**Crystals of space group P1 that contain phosphorus: density, bulk modulus and Young's modulus**

PET-OMAD-S calculations in UPET supplied the density, bulk modulus and Young's modulus of the 8 crystals of space group P1 that contain phosphorus in the following table. Only the mean atomic mass is not a computed value. It is given by the formula of each crystal.

| crystal | density (g/cm³) | mean atomic mass (u) | bulk modulus (GPa) | Young's modulus (GPa) |
|---|---|---|---|---|
| AlGa10SbP12 | 4.1 | 51 | 73.1 | 72.65 |
| AlIn5AsP5 | 4.6 | 69 | 64.8 | 78.66 |
| Cd2SiGeAs3P | 5.1 | 73 | 65.2 | 79.68 |
| Al3GaIn8P12 | 4.2 | 60 | 70.1 | 85.64 |
| Al5InAs3P3 | 3.5 | 47 | 72.1 | 92.56 |
| In4B2As5P | 5.6 | 74 | 71.1 | 93.88 |
| In4B2As3P3 | 5.2 | 67 | 75.8 | 102.28 |
| Nb8As5P3 | 7.6 | 76 | 164.7 | 210.33 |

On the whole, the density is higher where the Young's modulus is higher. Al5InAs3P3 and AlIn5AsP5 do not fit the pattern. With 92.56 GPa, Al5InAs3P3 has a higher Young's modulus than AlIn5AsP5 with 78.66 GPa, yet the density of Al5InAs3P3 (3.5 g/cm³) is lower than that of AlIn5AsP5 (4.6 g/cm³). The Young's modulus ranges from 72.65 GPa for AlGa10SbP12 to 210.33 GPa for Nb8As5P3. For the 4 crystals that contain aluminium, the mean Young's modulus comes to 82.38 GPa. The remaining crystals average 121.54 GPa.